**Crystals of four elements: effective hole mass and minimum direct gap**

For 15 crystals of four elements, the effective hole mass and minimum direct gap were calculated with PBE in GPAW 26.7.0. The values are given below. Relaxation of the structures had been done with PBEsol in advance. The column of mean atomic mass was obtained from the formula alone.

```json
[
  {"crystal": "Y2Ga3InN6", "structure": "P31m", "hole mass (mₑ)": 3.749, "minimum direct gap (eV)": 1.3, "mean atomic mass (u)": 48.82},
  {"crystal": "HfZn2GeO6", "structure": "R3", "hole mass (mₑ)": 3.485, "minimum direct gap (eV)": 3.1, "mean atomic mass (u)": 47.79},
  {"crystal": "ZnCdSn2O6", "structure": "R3", "hole mass (mₑ)": 2.585, "minimum direct gap (eV)": 1.4, "mean atomic mass (u)": 51.12},
  {"crystal": "SiGe2SnO8", "structure": "Cmm2", "hole mass (mₑ)": 1.392, "minimum direct gap (eV)": 1.8, "mean atomic mass (u)": 35.00},
  {"crystal": "Sc2AlGaO6", "structure": "P-6m2", "hole mass (mₑ)": 1.161, "minimum direct gap (eV)": 3.4, "mean atomic mass (u)": 28.26},
  {"crystal": "BaHfAl2O6", "structure": "R32", "hole mass (mₑ)": 1.084, "minimum direct gap (eV)": 3.3, "mean atomic mass (u)": 46.58},
  {"crystal": "BaZrPb2O7", "structure": "Imma", "hole mass (mₑ)": 0.997, "minimum direct gap (eV)": 0.6, "mean atomic mass (u)": 68.63},
  {"crystal": "Cs2SI3Br3", "structure": "R3m", "hole mass (mₑ)": 0.945, "minimum direct gap (eV)": 1.1, "mean atomic mass (u)": 102.03},
  {"crystal": "GaCu2BiSe4", "structure": "I-4", "hole mass (mₑ)": 0.841, "minimum direct gap (eV)": 1.0, "mean atomic mass (u)": 90.21},
  {"crystal": "ZnAl2SnN4", "structure": "Pm", "hole mass (mₑ)": 0.510, "minimum direct gap (eV)": 0.8, "mean atomic mass (u)": 36.76},
  {"crystal": "MgCd3TeSe3", "structure": "P3m1", "hole mass (mₑ)": 0.308, "minimum direct gap (eV)": 0.7, "mean atomic mass (u)": 90.76},
  {"crystal": "Al2B2AsP3", "structure": "Amm2", "hole mass (mₑ)": 0.300, "minimum direct gap (eV)": 0.5, "mean atomic mass (u)": 30.43},
  {"crystal": "AlBSbP", "structure": "P3m1", "hole mass (mₑ)": 0.280, "minimum direct gap (eV)": 1.3, "mean atomic mass (u)": 47.63},
  {"crystal": "AlGaTlP3", "structure": "Imm2", "hole mass (mₑ)": 0.183, "minimum direct gap (eV)": 0.9, "mean atomic mass (u)": 65.67},
  {"crystal": "AlGaInAs3", "structure": "Imm2", "hole mass (mₑ)": 0.099, "minimum direct gap (eV)": 0.6, "mean atomic mass (u)": 72.72}
]
```

As a rule, the effective hole mass rises with the minimum direct gap in this table. AlBSbP and BaZrPb2O7 run against this. AlBSbP has the larger minimum direct gap (1.3 eV against 0.6 eV), but its effective hole mass, 0.280 mₑ, is smaller than the 0.997 mₑ of BaZrPb2O7. These results do not establish that every crystal listed can be made. Some have been described only on paper.